## Results for crystals that contain iron: density, net spin moment per atom and mean nearest-neighbour distance

The values of density, net spin moment per atom and mean nearest-neighbour distance shown here for 19 crystals that contain iron were obtained from calculations with PBE, run in the unnamed plane-wave code. The mean atomic mass depends only on the formula of a crystal and is therefore not part of the calculated results. It should be kept in mind that these calculations say nothing about whether each crystal can actually be made. Some of them are known only on paper.

```json
[
  {"crystal": "Fe5Pt", "structure": "Cmmm", "density (g/cm³)": 10.398, "net moment per atom (μB)": 2.310, "mean atomic mass (u)": 79.1, "mean nearest-neighbour distance (Å)": 2.51},
  {"crystal": "Mn3Fe4Pt", "structure": "P4/mmm", "density (g/cm³)": 10.019, "net moment per atom (μB)": 1.842, "mean atomic mass (u)": 72.9, "mean nearest-neighbour distance (Å)": 2.46},
  {"crystal": "FeCoNiPd", "structure": "R3m", "density (g/cm³)": 9.324, "net moment per atom (μB)": 1.352, "mean atomic mass (u)": 70.0, "mean nearest-neighbour distance (Å)": 2.52},
  {"crystal": "NbFe2", "structure": "P6_3/mmc", "density (g/cm³)": 8.684, "net moment per atom (μB)": 0.736, "mean atomic mass (u)": 68.2, "mean nearest-neighbour distance (Å)": 2.53},
  {"crystal": "FeNi3", "structure": "Pmmn", "density (g/cm³)": 8.670, "net moment per atom (μB)": 1.159, "mean atomic mass (u)": 58.0, "mean nearest-neighbour distance (Å)": 2.49},
  {"crystal": "Fe3CoNi8", "structure": "P2/m", "density (g/cm³)": 8.664, "net moment per atom (μB)": 1.273, "mean atomic mass (u)": 58.0, "mean nearest-neighbour distance (Å)": 2.49},
  {"crystal": "Fe2Co3Ni2", "structure": "I4mm", "density (g/cm³)": 8.638, "net moment per atom (μB)": 1.597, "mean atomic mass (u)": 58.0, "mean nearest-neighbour distance (Å)": 2.47},
  {"crystal": "FeAgSnSb", "structure": "Pmn2_1", "density (g/cm³)": 8.259, "net moment per atom (μB)": 0.513, "mean atomic mass (u)": 101.0, "mean nearest-neighbour distance (Å)": 2.71},
  {"crystal": "Mn4Fe3Co4Ni4Cu", "structure": "I4mm", "density (g/cm³)": 8.072, "net moment per atom (μB)": 1.956, "mean atomic mass (u)": 57.6, "mean nearest-neighbour distance (Å)": 2.45},
  {"crystal": "FeCo3B2", "structure": "Fmm2", "density (g/cm³)": 7.980, "net moment per atom (μB)": 0.910, "mean atomic mass (u)": 42.4, "mean nearest-neighbour distance (Å)": 2.13},
  {"crystal": "MnFe5Ge2Sn2", "structure": "Cm", "density (g/cm³)": 7.978, "net moment per atom (μB)": 1.104, "mean atomic mass (u)": 71.7, "mean nearest-neighbour distance (Å)": 2.54},
  {"crystal": "Fe3C", "structure": "Pnma", "density (g/cm³)": 7.887, "net moment per atom (μB)": 1.378, "mean atomic mass (u)": 44.9, "mean nearest-neighbour distance (Å)": 1.97},
  {"crystal": "CrFeAs", "structure": "P-62m", "density (g/cm³)": 7.806, "net moment per atom (μB)": 0.691, "mean atomic mass (u)": 60.9, "mean nearest-neighbour distance (Å)": 2.39},
  {"crystal": "Mn3FeAs4", "structure": "Pm", "density (g/cm³)": 7.686, "net moment per atom (μB)": 0.691, "mean atomic mass (u)": 65.0, "mean nearest-neighbour distance (Å)": 2.36},
  {"crystal": "MnFeGe4", "structure": "I422", "density (g/cm³)": 7.629, "net moment per atom (μB)": 0.452, "mean atomic mass (u)": 66.9, "mean nearest-neighbour distance (Å)": 2.54},
  {"crystal": "ZrTiFe2H2", "structure": "Amm2", "density (g/cm³)": 6.663, "net moment per atom (μB)": 0.094, "mean atomic mass (u)": 42.1, "mean nearest-neighbour distance (Å)": 1.88},
  {"crystal": "Fe2TeO6", "structure": "P4_2/mnm", "density (g/cm³)": 5.684, "net moment per atom (μB)": 0.660, "mean atomic mass (u)": 37.3, "mean nearest-neighbour distance (Å)": 1.91},
  {"crystal": "Al3FeCo", "structure": "Cm", "density (g/cm³)": 5.064, "net moment per atom (μB)": 0.433, "mean atomic mass (u)": 39.1, "mean nearest-neighbour distance (Å)": 2.47},
  {"crystal": "KFeTe2", "structure": "C2/c", "density (g/cm³)": 4.299, "net moment per atom (μB)": 0.000, "mean atomic mass (u)": 87.5, "mean nearest-neighbour distance (Å)": 2.81}
]
```

- The net spin moment per atom ranges from 0.000 μB for KFeTe2 to 2.310 μB for Fe5Pt.
- As a rule, though not without exceptions, the density is higher for crystals whose net spin moment per atom is larger.
- The comparison of Fe3C with NbFe2 runs against the tendency: the net spin moment per atom of Fe3C is larger (1.378 μB against 0.736 μB), whereas its density is lower (7.887 g/cm³ against 8.684 g/cm³).
- The same kind of deviation appears for Mn4Fe3Co4Ni4Cu and FeCoNiPd. With 1.956 μB, Mn4Fe3Co4Ni4Cu has the larger net spin moment per atom of the two (against 1.352 μB for FeCoNiPd), and yet its density of 8.072 g/cm³ is lower than the value of 9.324 g/cm³ for FeCoNiPd.
- Separating the table into crystals that contain nickel and those that do not gives mean net spin moments per atom of 1.467 μB for the 5 in the first group and 0.844 μB for the rest.